Calculated density of states near the Fermi level and density of crystals that contain selenium

The table lists the density of states near the Fermi level and density of 16 crystals that contain selenium, calculated with optB88-vdW in VASP 6.6.1.

```
crystal,structure,DOS within 0.2 eV of the Fermi level (states/eV per atom),density (g/cm³)
SnSeS,P6_3mc,0.432,5.298
Se2C,CdI2 type,0.657,5.443
AgSe2N,Imm2,0.474,5.582
ZrSe2,fluorite,0.691,5.752
InSe,rock salt,0.525,6.198
ZnTlAsSe,R3m,0.044,6.309
Zr5Se4,I4/m,0.653,6.418
NiSe2,Pnnm,0.609,6.542
GaAuSe2,P3m1,0.302,6.630
InAuSe2,P3m1,0.209,6.712
CoNiSe3,R-3,0.824,6.792
PdSe2,Pnnm,0.556,6.885
TaInSe4,P-6m2,0.812,6.977
IrSe2,rutile,1.187,9.029
PtSe2,Pnnm,0.597,9.060
Hf5Se4,I4/m,0.486,10.499
```

Of the crystals in the table, IrSe2 has the highest density of states near the Fermi level, 1.187 states/eV per atom, and ZnTlAsSe the lowest density of states near the Fermi level, 0.044 states/eV per atom. The density of states near the Fermi level does not follow the density in any recognisable way within this table. For NiSe2 0.609 states/eV per atom, PdSe2 0.556 states/eV per atom, PtSe2 0.597 states/eV per atom, the density of states near the Fermi level does not move steadily up or down as the changing element descends the group.